Formation energy and band gap across crystals of space group P1

ABINIT calculations with PBE gave the formation energy and band gap of the 10 crystals of space group P1 set out in the table. The mean atomic mass given in the table is simply taken from the formula of each crystal.

```
crystal         mean atomic mass (u)  formation energy (eV/atom)  band gap (eV)
AlGaIn8As4P6                   75.04                      −0.266            0.2
Ga4In4As3P5                    69.86                      −0.291            0.3
Li2AsPSe4                      54.46                      −0.544            0.6
TaNb3P4                        72.95                      −1.019            0.0
TiSi2GeN4O2                    26.47                      −1.382            2.6
Li2In2SiGe3O12                 34.07                      −1.858            2.7
WO3                            57.96                      −2.119            2.9
Li2Al2SiGe3O12                 25.29                      −2.216            3.6
ZrTi3O8                        30.23                      −3.074            2.6
ZrHf3O8                        62.89                      −3.457            3.9
```

Band gap and formation energy broadly run against each other here: a larger band gap usually comes with a lower formation energy. Compare Ga4In4As3P5 and TaNb3P4. Although Ga4In4As3P5 has the larger band gap (0.3 eV, with 0.0 eV for TaNb3P4), its formation energy is higher, at −0.291 eV/atom against −1.019 eV/atom. The 6 crystals that contain oxygen have a mean band gap of 3.0 eV, against 0.3 eV for the others.